Mean nearest-neighbour distance and work function of films with (100) faces from calculation

The table below gives the mean nearest-neighbour distance and work function for 11 films with (100) faces. All values were obtained from PBE calculations carried out in VASP.

| crystal | crystal structure | film | mean nearest-neighbour distance (Å) | work function (eV) |
|---|---|---|---|---|
| WMoSi2As2(100) | – | 8 Å, As at the surface | 2.629 | 4.754 |
| PdPtSi2(100) | Pmn2_1 | 3.6 Å | 2.433 | 4.931 |
| TiMo(100) | Cmmm | 6.4 Å | 2.586 | 3.625 |
| Zn2AgAu3(100) | – | 14 Å, Zn at the surface | 2.835 | 4.391 |
| LaCo2SiGe(100) | I4mm | 4.0 Å | 2.373 | 3.815 |
| Ti4CN(100) | Cmmm | 14.1 Å | 2.081 | 3.608 |
| HfTiSi2Ge2(100) | C2 | 8.8 Å | 2.602 | 4.075 |
| NbWO4(100) | I-4m2 | 8.0 Å | 1.949 | 3.662 |
| In3Ag5Au2(100) | – | 12 Å, Au at the surface | 2.838 | 4.371 |
| Ti3NiPt2Ge3(100) | I-4m2 | 8.3 Å | 2.471 | 4.117 |
| Al4GaN5(100) | C2/m | 4.2 Å | 1.818 | 4.859 |

The work function ranges from 3.608 eV for Ti4CN(100) to 4.931 eV for PdPtSi2(100). No systematic correlation between the mean nearest-neighbour distance and the work function is apparent in these data. The mean work function is 3.856 eV among the 4 crystals that contain titanium and 4.398 eV among the remaining ones.